Calculated minimum direct gap and mean nearest-neighbour distance of sheets that contain germanium

Below are minimum direct gap and mean nearest-neighbour distance of 16 sheets that contain germanium. All values were calculated with PBE in VASP.

| crystal | minimum direct gap (eV) | mean nearest-neighbour distance (Å) |
|---|---|---|
| VRhGeSnSe6 | 0.3 | 2.49 |
| Ge2SeS3 | 0.3 | 2.45 |
| GaGeSbSe4 | 0.4 | 2.65 |
| VRhGeSnS6 | 0.4 | 2.35 |
| ZnGeI6 | 0.5 | 2.80 |
| YGeSbTe4 | 0.8 | 2.97 |
| Sc2GeTe2Se2 | 0.8 | 2.73 |
| GeBi2Te2Se2 | 0.9 | 2.93 |
| GeSnTe2 | 0.9 | 2.83 |
| GePb3TeSe2S | 1.1 | 2.76 |
| Al2Ge2S5 | 1.1 | 2.52 |
| ZnGeBr6 | 1.5 | 2.54 |
| GeS2 | 1.6 | 2.26 |
| GeI2 | 2.5 | 3.03 |
| ZnGeCl6 | 2.6 | 2.35 |
| GeO2 | 3.2 | 1.79 |

The mean nearest-neighbour distance does not follow the minimum direct gap in any clear way here. Among the 6 crystals that contain selenium, the mean minimum direct gap is 0.6 eV. Among the others it is 1.5 eV.